This page collects calculated values of minimum optical phonon frequency, density of states near the Fermi level, mean nearest-neighbour distance and maximum zone-centre phonon frequency without LO shift for 9 crystals of three elements. All calculations were carried out in SIESTA with WC.

| crystal | structure | min. optical phonon at Γ (cm⁻¹) | DOS within 0.2 eV of the Fermi level (states/eV per atom) | mean nearest-neighbour distance (Å) | max. phonon at Γ, no LO shift (cm⁻¹) |
|---|---|---|---|---|---|
| Nb4GeC3 | P-43m | 109 | 0.47 | 2.1540 | 655 |
| LaSc3N | Pm-3m | 119 | 1.29 | 2.4977 | 297 |
| SnPF | P-6m2 | -91 | 0.36 | 2.6018 | 290 |
| CaAl2C2 | P2/m | 158 | 0.27 | 2.0906 | 873 |
| NaCuAs | P6_3/mmc | 47 | 0.64 | 2.6089 | 263 |
| CaIn2C2 | P2/m | -158 | 0.28 | 2.2753 | 698 |
| LiIn2Pd | Heusler | 117 | 0.27 | 2.8435 | 331 |
| MoSO | P4/nmm | 105 | 0.58 | 2.2490 | 714 |
| TaTeF2 | P4/mmm | 60 | 0.50 | 2.1814 | 550 |

Taken as a whole, the entries with a higher maximum zone-centre phonon frequency without LO shift show a smaller mean nearest-neighbour distance in most cases. One departure concerns CaIn2C2 and TaTeF2. The maximum zone-centre phonon frequency without LO shift is 698 cm⁻¹ for CaIn2C2 and 550 cm⁻¹ for TaTeF2, while the mean nearest-neighbour distance is 2.2753 Å and 2.1814 Å respectively, so the mean nearest-neighbour distance of CaIn2C2 is larger despite the higher maximum zone-centre phonon frequency without LO shift. The mean nearest-neighbour distance is largest for LiIn2Pd and smallest for CaAl2C2, with values of 2.8435 Å and 2.0906 Å respectively.

In the table of phonon frequencies, negative values denote imaginary frequencies. Where these appear, the structure is not stable in the form given.